**Crystals of space group P-4m2 that contain oxygen, computed net spin moments per atom**

The table holds calculated net spin moments per atom of 16 crystals of space group P-4m2 that contain oxygen. Method: PBEsol. Program: VASP 6.6.1. No calculation is needed for the mean atomic mass. The formula gives it.

| crystal | net moment per atom (μB) | mean atomic mass (u) |
|---|---|---|
| ZnNiO2 | 0.00 | 39 |
| ZnCoO2 | 0.00 | 39 |
| Mn2SO | 0.00 | 39 |
| Mn2SeO | 0.00 | 51 |
| Mn2TeO | 0.00 | 63 |
| Hf2TiNbO8 | 0.04 | 52 |
| HfVW2O8 | 0.04 | 60 |
| Ti3NbO8 | 0.07 | 30 |
| Hf2TiVO8 | 0.08 | 49 |
| Zr2HfVO8 | 0.08 | 45 |
| HfVMo2O8 | 0.09 | 46 |
| BiVO4 | 0.12 | 54 |
| Hf2TiMoO8 | 0.16 | 52 |
| MgCuO2 | 0.23 | 30 |
| TaVO4 | 0.33 | 49 |
| Y2Cr2S3O3 | 0.59 | 43 |

Here the net spin moment per atom says little about the mean atomic mass. No clear trend is seen.